Maximum atomic spin moments across crystals of four elements

For 10 crystals of four elements, I give the maximum atomic spin moments below. These are calculated values, obtained with optB86b-vdW as implemented in VASP. The crystal structures were relaxed beforehand with r2SCAN. The mean atomic mass needs no calculation. It is fixed by the formula. Caveat: calculations of this kind say nothing about whether all of these crystals can be made, and some have only been described on paper.

```
crystal	mean atomic mass (u)	max. spin moment of an atom (μB)
MnCd2Re5Ge4 (Cmmm)	125	2.990
Mn3Cd2Re3Ge4 (Cmmm)	103	2.807
V3Pd3Pt2Ge2 (P3m1)	101	1.350
Mn2CdReGe2 (Cccm)	92	2.895
Ta2NbCr3N6 (P31m)	58	1.734
TaNb2Cr3N6 (P31m)	51	1.734
Ti2TaNbO8 (Pmmm)	41	0.386
TiCrCN (Cm)	31	1.949
NaMnPO4 (Pnma)	25	4.492
MnH4Cl2O2 (C2/m)	18	4.458
```

There is no evident trend connecting the mean atomic mass with the maximum atomic spin moment in these data.